The table lists the volume per atom and transverse speed of sound of 21 crystals that contain rhodium. All values were calculated with PET-OMat-S in UPET.

| crystal | structure | volume per atom (Å³) | transverse speed of sound (km/s) |
|---|---|---|---|
| Ti4Al7Rh | Pmmm | 15.67 | 3.87 |
| Al4CuRh5 | P4/mmm | 13.43 | 3.36 |
| Al5RhMo2 | P4/mmm | 15.12 | 3.35 |
| CoRhRu2 | P-6m2 | 13.15 | 3.33 |
| Al3NiCuRh | P4mm | 12.96 | 3.28 |
| Al8Ni5Cu2Rh | Cmmm | 12.51 | 3.26 |
| Rh2WMo | P4/mmm | 14.85 | 3.22 |
| NiRhRu2 | P3m1 | 13.24 | 3.21 |
| CoRh | WC type | 12.71 | 3.19 |
| Al2NiRh | P3m1 | 13.85 | 3.15 |
| Ni3RhRu | Cm | 12.05 | 3.13 |
| Al2RhIr | P4/mmm | 13.61 | 3.01 |
| CoNi2Cu2Rh | P3m1 | 11.85 | 2.89 |
| Ti2Al2CoNiRh2 | Cmmm | 13.59 | 2.88 |
| TiAl2Rh | R-3m | 15.49 | 2.71 |
| Mn2PdRh | P4/mmm | 14.67 | 2.70 |
| Ni2Cu2Rh | I4/mmm | 11.94 | 2.58 |
| YRh | CsCl type | 20.21 | 2.35 |
| NiCuRh4S8 | F-43m | 16.76 | 2.29 |
| FeRh | CsCl type | 13.54 | 2.26 |
| LuCoRh | Imma | 15.95 | 2.00 |

The transverse speed of sound gives no useful guide to the volume per atom for these crystals. Split the table by whether the crystals contain aluminium. The 9 that do have a mean transverse speed of sound of 3.21 km/s. The others have 2.76 km/s. Top of the range in transverse speed of sound: Ti4Al7Rh, 3.87 km/s. Bottom: LuCoRh, 2.00 km/s.